Calculations with LDA in the unnamed code were carried out for 12 crystals that contain platinum, and the resulting bulk moduli are tabulated below. No calculation is needed for the mean atomic mass, which is determined by the formula of each crystal.

\begin{tabular}{lrr}
\hline
crystal & bulk modulus (GPa) & mean atomic mass (u) \\
\hline
K2PtCl6 (Fm-3m) & 25 & 54.00 \\
Mg2Pt (I4/mcm) & 79 & 81.23 \\
PtAl2 (fluorite) & 145 & 83.01 \\
PtSeS (P3m1) & 59 & 102.04 \\
MgPt (P2\_13) & 137 & 109.69 \\
PtIn2 (Fm-3m) & 118 & 141.57 \\
MoPt (Pmma) & 321 & 145.52 \\
YPt3 (Pm-3m) & 211 & 168.54 \\
Pt3Sn (Pm-3m) & 246 & 175.99 \\
PrPt2 (Fd-3m) & 186 & 177.02 \\
TmPt2 (Fd-3m) & 184 & 186.36 \\
ErPt3 (Pm-3m) & 213 & 188.12 \\
\hline
\end{tabular}

As a rule, though not without exceptions, the bulk modulus is higher for those crystals whose mean atomic mass is higher. An exception to this is found in TmPt2 and MoPt. The mean atomic mass of TmPt2 is higher (186.36 u against 145.52 u), yet its bulk modulus is lower, at 184 GPa compared with 321 GPa. Of the crystals listed, MoPt has the highest bulk modulus (321 GPa), while K2PtCl6 has the lowest bulk modulus (25 GPa).